### Table: formation energy and volume per atom for crystals of space group P4/mmm that contain oxygen

We look at 14 crystals of space group P4/mmm that contain oxygen in this table. The columns hold the formation energy and volume per atom. Every value was calculated with GPAW 26.7.0 using r2SCAN.

```
crystal    formation energy (eV/atom)  volume per atom (Å³)
Sr2ScNbO6                       −3.36                13.283
HfSiO4                          −2.49                 9.446
LaTiTeO2                        −2.02                18.685
BaZrFe2O6                       −2.16                11.518
K2TiWO6                         −2.58                12.085
ZrHfPb2O6                       −2.69                14.217
Sr2ZrTiO6                       −3.48                13.140
HfSnO4                          −2.63                10.828
HfGeO4                          −2.29                 9.967
CrWO6                           −1.70                12.718
NaLaTi2O6                       −3.31                11.729
YNbPb2O6                        −2.34                14.640
Ba2TiTaO6                       −3.29                13.387
ZrTiSn2O6                       −2.39                13.100
```

Start with the extremes. CrWO6 has the highest formation energy in the table, at −1.70 eV/atom. Sr2ZrTiO6 has the lowest, at −3.48 eV/atom. In this table, knowing the volume per atom of a crystal tells you little about its formation energy. The two are not clearly linked.